## Crystals that contain lithium, calculated band gap on the k-point mesh and maximum atomic spin moment

In the table below, 10 crystals that contain lithium are listed together with their band gap on the k-point mesh and maximum atomic spin moment, which were calculated with PBE+U using VASP 6.6.1. Gaps under 0.1 eV are given as zero. Unlike the other columns, the mean atomic mass was not calculated but derived from the formula.

\begin{tabular}{lrrrr}
\hline
crystal & structure & mean atomic mass (u) & gap on the k-point mesh (eV) & max. spin moment of an atom (μB) \\
\hline
Ca2Li5Eu2As5 & Cmcm & 56.7 & 0.0 & 6.7 \\
LiMn2F5 & Cmcm & 26.5 & 3.7 & 4.7 \\
Li3Eu2NbC4 & C2/c & 46.6 & 0.0 & 6.7 \\
LiEuBi & Pnma & 122.6 & 0.3 & 6.8 \\
Ba2LiMn3O6 & Fmmm & 45.2 & 0.2 & 3.4 \\
Cs2LiCr3F12 & R-3m & 36.5 & 3.1 & 2.9 \\
Li2CoNiO4 & Imma & 24.4 & 0.0 & 1.5 \\
Na2LiCoO3 & P4\_2/mnm & 22.8 & 1.6 & 1.9 \\
Li2FeF5 & C2/c & 20.6 & 3.9 & 4.4 \\
LiCrFeF6 & C2/c & 25.4 & 2.9 & 3.8 \\
\hline
\end{tabular}

A larger maximum atomic spin moment tends to go with a higher mean atomic mass in this table. Li2FeF5 and Cs2LiCr3F12 run against this tendency. Although Li2FeF5 has the larger maximum atomic spin moment (4.4 μB, compared with 2.9 μB for Cs2LiCr3F12), its mean atomic mass of 20.6 u is lower than the 36.5 u of Cs2LiCr3F12. The maximum atomic spin moment is nearly the same for Li3Eu2NbC4 and LiEuBi, at 6.7 μB and 6.8 μB. Their mean atomic mass, however, is 46.6 u and 122.6 u.